### Elemental crystals: density, minimum direct gap and volume per atom

The table lists the density, minimum direct gap and volume per atom of 6 elemental crystals, calculated with vdW-DF-cx in SIESTA.

| crystal | density (g/cm³) | minimum direct gap (eV) | volume per atom (Å³) |
|---|---|---|---|
| N (P4_2/mnm) | 1.10 | 6.72 | 21.20 |
| N (Pa-3) | 1.11 | 6.99 | 20.93 |
| Si (diamond) | 2.26 | 2.53 | 20.62 |
| Si (P6_3/mmc) | 2.26 | 0.98 | 20.60 |
| C (diamond) | 3.49 | 5.61 | 5.72 |
| Ge (P4_32_12) | 5.63 | 0.29 | 21.43 |

Ge has the highest density in the table (5.63 g/cm³), and N (P4_2/mnm) has the lowest density (1.10 g/cm³). The data show a general trend of density falling with increasing minimum direct gap. For C and Si (P6_3/mmc) the trend does not hold: C has the larger minimum direct gap (5.61 eV, 0.98 eV for Si (P6_3/mmc)), and its density of 3.49 g/cm³ is higher than the 2.26 g/cm³ of Si (P6_3/mmc).